Computed values of degree of spin polarisation near the Fermi level, maximum atomic spin moment and density of states near the Fermi level across crystals of space group Cmmm

For 9 crystals of space group Cmmm, the degree of spin polarisation near the Fermi level, maximum atomic spin moment and density of states near the Fermi level were calculated with LDA using Quantum ESPRESSO 7.5. The results are collected in the following table. The geometries were taken from an earlier relaxation carried out with PBEsol. The column for mean atomic mass is computed from the formula of each crystal and is independent of the method used.

| crystal | degree of spin polarisation (%) | mean atomic mass (u) | max. spin moment of an atom (μB) | DOS within 0.2 eV of the Fermi level (states/eV per atom) |
|---|---|---|---|---|
| ZnCuF4 | 100 | 34.15 | 0.725 | 0.4 |
| NbVO4 | 79 | 34.64 | 1.166 | 0.6 |
| Fe2PdPt | 44 | 103.30 | 2.863 | 0.7 |
| VFeO4 | 62 | 28.46 | 1.286 | 0.7 |
| Mn2Co2N | 33 | 48.35 | 1.956 | 0.8 |
| Mn2Zn2N | 38 | 50.93 | 1.294 | 0.9 |
| MnFe2Ni2Pt3 | 22 | 108.66 | 2.998 | 1.0 |
| Fe4Co5Pd | 7 | 62.45 | 2.561 | 1.4 |
| MnCr2Ni2Pt3 | 32 | 107.69 | 1.854 | 1.6 |

- Of the crystals in the table, ZnCuF4 has the highest degree of spin polarisation near the Fermi level at 100 %, and Fe4Co5Pd the lowest at 7 %.
- Across the table, the degree of spin polarisation near the Fermi level tends to decrease as the density of states near the Fermi level increases, though not in every case.
- One departure from the trend concerns Mn2Zn2N and Mn2Co2N. With a density of states near the Fermi level of 0.9 states/eV per atom, Mn2Zn2N lies above Mn2Co2N at 0.8 states/eV per atom, but its degree of spin polarisation near the Fermi level, 38 %, is higher than that of Mn2Co2N, 33 %.
- Among the crystals in the table, 4 contain manganese. Their mean degree of spin polarisation near the Fermi level is 31 %, while that of the rest is 58 %.